Tantalum-doped crystals: change in volume per atom and substitution energy

Below are the change in volume per atom and substitution energy of 15 tantalum-doped crystals. None of these values is measured: each was calculated with r2SCAN, using the unnamed plane-wave code.

| crystal | crystal structure | defect | change in volume (%) | substitution energy (eV) |
|---|---|---|---|---|
| ThGeO4 | I4_1/amd | Ta-doped, cell of 36 atoms | -3.160 | 6.334 |
| Sc6InCd | P-6m2 | Ta-doped, cell of 24 atoms | -1.586 | 0.954 |
| PaN | rock salt | Ta-doped, cell of 54 atoms | -1.326 | 1.787 |
| Zr5Ge3 | P6_3/mcm | Ta-doped, cell of 32 atoms | -0.901 | 1.413 |
| HfAl3 | I4/mmm | Ta-doped, cell of 40 atoms | -0.748 | 0.683 |
| Hf5TiN6 | P-3m1 | Ta-doped, cell of 48 atoms | -0.404 | 1.710 |
| TiNb2Mo3 | P4/mmm | Ta-doped, cell of 24 atoms | 0.006 | -0.105 |
| Ti8C5 | R-3m | Ta-doped, cell of 26 atoms | 0.244 | 0.291 |
| MoN | P6_3/mmc | Ta-doped, cell of 32 atoms | 0.497 | -1.920 |
| WMoSi4 | P2 | Ta-doped, cell of 36 atoms | 0.608 | -0.565 |
| Ti4Si3Ge | Fmmm | Ta-doped, cell of 32 atoms | 0.614 | 0.702 |
| W2B | I4/mcm | Ta-doped, cell of 24 atoms | 0.616 | -0.613 |
| Ru | hcp | Ta-doped, cell of 36 atoms | 0.858 | -0.703 |
| MgMoO4 | C2/m | Ta-doped, cell of 24 atoms | 0.964 | -0.014 |
| BiFeO3 | R3c | Ta-doped, cell of 30 atoms | 3.008 | -3.105 |

Crystals with a higher substitution energy tend to have a smaller change in volume per atom, although the trend is not perfect. Compare Ta-doped MgMoO4 with Ta-doped MoN: Ta-doped MgMoO4 has the higher substitution energy (-0.014 eV against -1.920 eV) but the larger change in volume per atom (0.964 % against 0.497 %).